The table gives minimum optical phonon frequency, elastic constant C33, density and shear modulus of 6 crystals that contain nitrogen. These are calculated values, obtained with r2SCAN in the unnamed plane-wave code.

\begin{tabular}{lrrrrr}
\hline
crystal & structure & min. optical phonon at Γ (cm⁻¹) & C33 (GPa) & density (g/cm³) & shear modulus (GPa) \\
\hline
HfTi2TaN4 & I-4m2 & 136.3 & 632.7 & 10.250 & 180 \\
Zr2HfC2N & P3m1 & 114.7 & 483.5 & 8.771 & 187 \\
Ti2N & rutile & 79.2 & 465.0 & 4.950 & 122 \\
TiAlN2 & P4/mmm & 285.9 & 457.2 & 4.743 & 202 \\
Sc2AlN3 & I4/mmm & 43.7 & 407.8 & 4.193 & 170 \\
Sn3N4 & P31c & 68.4 & 200.1 & 5.785 & 48 \\
\hline
\end{tabular}

In most cases, a higher density goes with a higher elastic constant C33. The trend fails for Sn3N4 and TiAlN2. Of the two, Sn3N4 has the higher density, at 5.785 g/cm³ against 4.743 g/cm³. Yet its elastic constant C33 of 200.1 GPa is lower than the 457.2 GPa of TiAlN2. The density of HfTi2TaN4 is the highest in the set (10.250 g/cm³). The density of Sc2AlN3 is the lowest (4.193 g/cm³).